**Density, elastic constant C12 and Poisson's ratio computed for crystals of space group P6_3/mmc**

Below are the density, elastic constant C12 and Poisson's ratio of 7 crystals of space group P6_3/mmc. The calculations used MACE-MPA-0 as implemented in MACE.

```
crystal  density (g/cm³)  C12 (GPa)  Poisson's ratio
ScInSe3            4.821       68.8           0.3947
GaInSe3            5.470       65.7           0.4110
GdZnTl            10.065       35.8           0.2200
Hf2AlC             9.917       81.0           0.2340
TaB2              11.509      149.4           0.2163
LuAuO2            10.630       75.3           0.3544
WB2               12.215      164.5           0.2584
```

The density and the elastic constant C12 tend to rise together: a higher density usually comes with a higher elastic constant C12. The tendency does not hold for GdZnTl and ScInSe3. Although GdZnTl has a higher density (10.065 g/cm³ against 4.821 g/cm³), its elastic constant C12 of 35.8 GPa is lower than the 68.8 GPa of ScInSe3.